The elastic constant C11, mean nearest-neighbour distance, elastic constant C13 and elastic constant C44 of crystals of four elements

Here we look at 15 crystals of four elements. For each one, the table gives the elastic constant C11, mean nearest-neighbour distance, elastic constant C13 and elastic constant C44, calculated with SevenNet-0 using SevenNet.

| crystal | structure | C11 (GPa) | mean nearest-neighbour distance (Å) | C13 (GPa) | C44 (GPa) |
|---|---|---|---|---|---|
| Lu2NbVO8 | I-4 | 241.4 | 1.90 | 88.78 | 37.8 |
| ZrTiInN | P-6m2 | 198.7 | 2.39 | 112.68 | 44.4 |
| Ba2RuSnO6 | P4/mmm | 219.2 | 2.22 | 97.74 | 72.0 |
| BaHfAl2O6 | P4/mmm | 304.0 | 2.01 | 130.53 | 91.8 |
| ZrTiPb2O6 | P4/mmm | 261.6 | 2.17 | 104.34 | 65.6 |
| MnCd2NiS4 | P3m1 | 67.5 | 2.37 | 36.27 | 9.1 |
| CaMnFeP2 | I-4m2 | 216.1 | 2.39 | 58.57 | 49.8 |
| La6ZnInC2 | P4/mmm | 89.2 | 2.82 | 31.42 | 10.1 |
| Ti3Pt3Si2Ge | P-6 | 236.2 | 2.54 | 143.46 | 24.9 |
| TiAl8CoCu2 | P422 | 128.0 | 2.51 | 84.97 | 12.7 |
| MnFeCo3Ni3 | P-4m2 | 178.5 | 2.47 | 106.01 | 69.6 |
| SrAgSCl | P4/nmm | 55.3 | 2.81 | 33.11 | 4.0 |
| CuSbSO | R3m | 132.2 | 2.24 | 8.41 | 2.8 |
| Ga2In3Sb2As3 | R3m | 61.8 | 2.63 | 29.96 | 16.0 |
| Zr4AlGaC2 | P-6m2 | 168.9 | 2.49 | 99.74 | 46.5 |

The mean nearest-neighbour distance and the elastic constant C11 tend to move in opposite directions: where the mean nearest-neighbour distance is larger, the elastic constant C11 is mostly lower. The trend is not followed by Ti3Pt3Si2Ge and MnCd2NiS4. The mean nearest-neighbour distance of Ti3Pt3Si2Ge is larger (2.54 Å, against 2.37 Å for MnCd2NiS4), while the elastic constant C11 of Ti3Pt3Si2Ge, at 236.2 GPa, is higher than the 67.5 GPa of MnCd2NiS4.